Here we look at 10 elemental crystals. For each of them the table gives the transverse speed of sound, longitudinal speed of sound, elastic constant C11 and volume per atom, calculated with SevenNet-0 in SevenNet.

\begin{tabular}{lrrrrr}
\hline
crystal & structure & transverse speed of sound (km/s) & longitudinal speed of sound (km/s) & C11 (GPa) & volume per atom (Å³) \\
\hline
Fe & hcp & 2.8 & 5.41 & 251.0 & 10.254 \\
Ni & hcp & 3.1 & 6.04 & 344.2 & 10.795 \\
Rh & fcc & 2.3 & 5.30 & 300.7 & 14.256 \\
Ir & fcc & 1.7 & 4.29 & 372.4 & 14.581 \\
Al & hcp & 2.8 & 6.26 & 113.1 & 16.457 \\
Al & fcc & 2.9 & 6.37 & 107.2 & 16.458 \\
Au & fcc & 0.7 & 2.84 & 143.6 & 18.144 \\
Ge & diamond & 1.5 & 3.40 & 61.1 & 23.770 \\
Sn & diamond & 1.5 & 3.13 & 50.0 & 36.642 \\
K & bcc & 1.7 & 2.52 & 2.3 & 75.749 \\
\hline
\end{tabular}

There is a tendency in the table for the transverse speed of sound to be higher where the longitudinal speed of sound is higher. An exception is Ge. Its longitudinal speed of sound (3.40 km/s) is higher than that of K (2.52 km/s), while its transverse speed of sound (1.5 km/s) is lower than that of K (1.7 km/s). The transverse speed of sound of Ni, 3.1 km/s, is the highest in the table, while that of Au, 0.7 km/s, is the lowest.